Below we give the band gaps for 6 crystals of space group Ia-3, as calculated with r2SCAN in VASP 6.6.1. A preceding relaxation with PBEsol provides the crystal structures used here. We derive the mean atomic mass from each formula, independently of the calculations.

| crystal | band gap (eV) | mean atomic mass (u) |
|---|---|---|
| Al2O3 | 6.235 | 20.4 |
| Y2O3 | 4.755 | 45.2 |
| Ga2O3 | 3.143 | 37.5 |
| In2O3 | 1.635 | 55.5 |
| Ge | 0.000 | 72.6 |
| Sn | 0.000 | 118.7 |

Along the series Al2O3 6.235 eV, Ga2O3 3.143 eV, In2O3 1.635 eV, only one element changes, moving down a group, and the band gap falls at each step. The band gap and the mean atomic mass run in opposite directions: where the band gap is larger, the mean atomic mass is usually lower. Compared with Ga2O3, Y2O3 has a larger band gap (4.755 eV against 3.143 eV), yet a higher mean atomic mass (45.2 u against 37.5 u), contrary to the trend.